Calculations with G0W0@PBE in VASP gave the minimum direct gaps of 16 crystals that contain mercury shown in the table. The calculations use structures previously relaxed with PBEsol. Mean atomic mass is derived from the formula, not from the calculations.

| crystal | structure | minimum direct gap (eV) | mean atomic mass (u) |
|---|---|---|---|
| HgAs2O6 | P-31m | 2.963 | 50 |
| Na4HgP2 | R-3m | 2.052 | 51 |
| Na2HgO2 | I4/mmm | 3.538 | 56 |
| KHgF3 | cubic perovskite | 5.264 | 59 |
| K4HgP2 | R-3m | 1.959 | 60 |
| HgPtF6 | R-3m | 3.782 | 64 |
| Zn2HgS3 | P3m1 | 1.430 | 71 |
| MgHgS2 | P3m1 | 1.540 | 72 |
| Mg3HgSe4 | P-43m | 2.358 | 74 |
| Ga2HgSe4 | I-4 | 1.797 | 94 |
| Mg2Hg3Se5 | Imm2 | 0.876 | 105 |
| ZnHgPI | Pmm2 | 2.045 | 106 |
| MgHgTeSe | R3m | 0.883 | 108 |
| MgCdHgTe3 | P3m1 | 0.817 | 120 |
| HgPbSe2 | P3m1 | 0.947 | 141 |
| HgTe | P3_221 | 0.840 | 164 |

Mean atomic mass and minimum direct gap tend to move in opposite directions across the table. One exception: mean atomic mass is 64 u for HgPtF6 and 51 u for Na4HgP2, while minimum direct gap is 3.782 eV for HgPtF6 and 2.052 eV for Na4HgP2, so the minimum direct gap of HgPtF6 is larger despite its higher mean atomic mass. The tendency also fails for ZnHgPI relative to Zn2HgS3. With mean atomic mass values of 106 u and 71 u, ZnHgPI has the higher mean atomic mass, whereas its minimum direct gap of 2.045 eV is larger than the value of 1.430 eV for Zn2HgS3.